### The density and volume per atom of crystals of space group P4/mmm

For 11 crystals of space group P4/mmm, the density and volume per atom were calculated with PBE, using the unnamed code. The results are collected in the table that follows. The mean atomic mass is included for reference. It depends only on the formula and not on any calculation.

| crystal | density (g/cm³) | mean atomic mass (u) | volume per atom (Å³) |
|---|---|---|---|
| AgPdS2 | 6.75 | 70 | 17.1 |
| CoNiO2 | 6.58 | 37 | 9.4 |
| CdMo | 9.80 | 104 | 17.7 |
| TaRu | 14.63 | 141 | 16.0 |
| Na3Te4 | 4.58 | 83 | 30.0 |
| GeAs5 | 5.27 | 75 | 23.5 |
| InBiO | 8.80 | 113 | 21.4 |
| KTiNi4 | 4.99 | 54 | 17.9 |
| Y3S | 4.74 | 75 | 26.2 |
| TiSnTe3 | 4.49 | 110 | 40.6 |
| Zn2Sn5N | 6.54 | 92 | 23.4 |

Crystals with a larger volume per atom tend, on the whole, to have a lower density. The tendency does not hold everywhere. For CdMo, the volume per atom is 17.7 Å³, above the 9.4 Å³ of CoNiO2, but the density of CdMo, 9.80 g/cm³, is higher than that of CoNiO2, 6.58 g/cm³. The atoms of CdMo take up more room than those of CoNiO2, yet CdMo is the denser crystal. The reason is its higher mean atomic mass, 104 u compared with 37 u. Volumes obtained with PBE tend to be a little larger than measured ones, so the corresponding densities are somewhat low.